The values of mean nearest-neighbour distance and density in the table come from PET-OMat-S calculations in UPET on 15 crystals of space group Pmmm. The formula alone fixes the mean atomic mass, so the calculations do not affect it.

```
crystal     mean nearest-neighbour distance (Å)  density (g/cm³)  mean atomic mass (u)
TiTaAl2                                    2.82            7.123                    71
LiCdAu2Pt4                                 2.78           16.462                   162
FePt2Re                                    2.69           18.086                   158
Co4PdPt3                                   2.65           14.364                   116
TaCoCuIr                                   2.63           15.125                   124
TiVGe2                                     2.59            6.589                    61
Ti3NbMn4                                   2.58            6.971                    57
TaVSi2                                     2.56            8.294                    72
TaNbV2Si4                                  2.55            6.989                    61
LiSbS2                                     2.49            3.485                    48
Ni5Pt                                      2.47           11.555                    81
NiS3                                       2.41            4.431                    39
CaFeO2                                     2.17            4.213                    32
LiScMn2O4                                  2.06            4.219                    28
Si2GeSnO8                                  1.86            5.380                    31
```

Where the mean atomic mass is higher, the mean nearest-neighbour distance is usually larger too. One exception involves TaCoCuIr and TiTaAl2. The mean atomic mass of TaCoCuIr is higher (124 u against 71 u), but its mean nearest-neighbour distance is smaller (2.63 Å against 2.82 Å).